### Substitution energy and density of states near the Fermi level of tellurium-doped crystals that contain selenium

Table 1 gives calculated values of substitution energy and density of states near the Fermi level for 7 tellurium-doped crystals that contain selenium. The calculations used r2SCAN+D3(BJ) and were run in VASP.

\begin{tabular}{lrrrr}
\hline
crystal & crystal structure & defect & substitution energy (eV) & DOS within 0.4 eV of the Fermi level (states/eV per atom) \\
\hline
TiPt3Se7S & Pm & Te-doped, cell of 24 atoms & 0.25 & 0.149 \\
Sb8Se3 & R-3m & Te-doped, cell of 33 atoms & 0.21 & 0.149 \\
TaMo3Se8 & P-6m2 & Te-doped, cell of 36 atoms & 0.70 & 0.205 \\
PtSe2 & CdI2 type & Te-doped, cell of 27 atoms & 1.82 & 0.206 \\
TaPt3Se4S4 & P3m1 & Te-doped, cell of 36 atoms & 1.12 & 0.213 \\
ReW3SeS7 & P3m1 & Te-doped, cell of 36 atoms & 1.57 & 0.215 \\
TaSe2 & P6\_3/mmc & Te-doped, cell of 36 atoms & 0.86 & 0.530 \\
\hline
\end{tabular}

In most cases, a higher density of states near the Fermi level goes with a higher substitution energy. A counterexample is found in Te-doped TaSe2 and Te-doped PtSe2. With 0.530 states/eV per atom against 0.206 states/eV per atom, Te-doped TaSe2 has the higher density of states near the Fermi level. With 0.86 eV against 1.82 eV, its substitution energy is still lower than that of Te-doped PtSe2. The density of states near the Fermi level is almost identical for Te-doped TaMo3Se8 (0.205 states/eV per atom) and Te-doped PtSe2 (0.206 states/eV per atom). The substitution energy, by contrast, is 0.70 eV for Te-doped TaMo3Se8 and 1.82 eV for Te-doped PtSe2. Of the crystals listed, Te-doped PtSe2 has the highest substitution energy, at 1.82 eV. The lowest substitution energy belongs to Te-doped Sb8Se3, at 0.21 eV. Defects here are uncharged. The pure elements serve as the reservoir for atoms added or removed.